**Table of band gap, ionisation energy and electron affinity for films that contain oxygen**

For 11 films that contain oxygen, the table shows the band gap, ionisation energy and electron affinity. These were obtained from PBE+D3 calculations in CP2K. The structures used here come from an earlier relaxation with PBE.

| crystal | crystal structure | film | band gap (eV) | ionisation energy (eV) | electron affinity (eV) |
|---|---|---|---|---|---|
| Ag2O3(010) | Fdd2 | 6.5 Å | 0.1 | 6.96 | 6.8 |
| InCuO2(11-20) | R-3m | 5.0 Å | 0.2 | 4.67 | 4.4 |
| AlInO3(11-20) | R3c | 5.2 Å | 1.5 | 6.50 | 5.0 |
| NaLaO2(110) | I4_1/amd | 8.5 Å | 1.6 | 3.27 | 1.7 |
| MgZn3O4(11-20) | P3m1 | 8.2 Å | 1.6 | 5.95 | 4.3 |
| SnCO4(100) | I-4 | 4.8 Å | 1.8 | 7.81 | 6.0 |
| SrSnO3(001) | Pnma | 5.8 Å | 1.9 | 5.27 | 3.4 |
| LaLuO3(11-20) | P3m1 | 7.5 Å | 2.8 | 4.01 | 1.3 |
| La2SO2(11-20) | P-3m1 | 4.1 Å | 2.8 | 4.53 | 1.7 |
| Ga2O3(0001) | R-3c | 6.8 Å | 2.8 | 7.05 | 4.2 |
| Li2O(111) | antifluorite | 10.7 Å | 3.3 | 4.11 | 0.8 |

The ionisation energy is highest for SnCO4(100), with 7.81 eV. It is lowest for NaLaO2(110), with 3.27 eV. Crystals with a larger electron affinity mostly have a higher ionisation energy as well. There are exceptions. Compare InCuO2(11-20) with Ga2O3(0001). The electron affinity is larger for InCuO2(11-20) (4.4 eV) than for Ga2O3(0001) (4.2 eV). Still, the ionisation energy of InCuO2(11-20) is lower, at 4.67 eV against 7.05 eV. NaLaO2(110) is another exception. Its electron affinity is larger than that of Li2O(111), at 1.7 eV against 0.8 eV. Yet its ionisation energy is lower, at 3.27 eV against 4.11 eV. The ionisation energy averages 3.94 eV over the 3 crystals that contain lanthanum. Over the rest it averages 6.04 eV.